The table lists 7 crystals of space group Pmmm that contain fluorine. For each, the Young's modulus, mean nearest-neighbour distance and bulk modulus come from PET-MAD-S 1.6 calculations run in UPET.

| crystal | Young's modulus (GPa) | mean nearest-neighbour distance (Å) | bulk modulus (GPa) |
|---|---|---|---|
| CsPbIF2 | 15.13 | 2.825 | 26 |
| CsCdIF2 | 37.31 | 2.624 | 36 |
| Y2PCl2F | 85.26 | 2.568 | 63 |
| Sn2INF4 | 66.11 | 2.198 | 63 |
| Sn2BrNF4 | 74.71 | 2.141 | 73 |
| Sn2NClF4 | 83.02 | 2.104 | 78 |
| Zr2Pb2N3F3 | 139.59 | 2.265 | 125 |

As a tendency, a higher bulk modulus goes with a smaller mean nearest-neighbour distance. Zr2Pb2N3F3 and Sn2BrNF4 go against this. The bulk modulus of Zr2Pb2N3F3 is higher (125 GPa against 73 GPa), but its mean nearest-neighbour distance is larger (2.265 Å against 2.141 Å). The mean nearest-neighbour distance ranges from 2.104 Å for Sn2NClF4 to 2.825 Å for CsPbIF2.

Some of these crystals exist only on paper, and calculations like these do not tell whether all of them can be made.